**Volume per atom and density of crystals of space group P6/mmm**

Listed are 8 crystals of space group P6/mmm and their volume per atom and density. The calculations used PBE and were carried out in the unnamed code. The mean atomic mass is not a calculated result. It follows from the chemical formula.

```
crystal  volume per atom (Å³)  mean atomic mass (u)  density (g/cm³)
WTe                      21.3                   156            12.14
Gd3Ru                    24.9                   143             9.56
Cu2Sb3                   28.2                    98             5.79
Si2Br3                   35.2                    59             2.79
NaGa2                    21.4                    54             4.20
Ca3As                    29.5                    49             2.75
GaSi3S2                  23.7                    36             2.55
B5O                       7.1                    12             2.72
```

No clear trend links the mean atomic masses to the volumes per atom in these data. Among these crystals, Si2Br3 has the largest volume per atom (35.2 Å³) and B5O the smallest volume per atom (7.1 Å³). With 21.3 Å³ and 21.4 Å³, WTe and NaGa2 have almost equal volumes per atom. Their mean atomic masses, 156 u and 54 u, are clearly apart.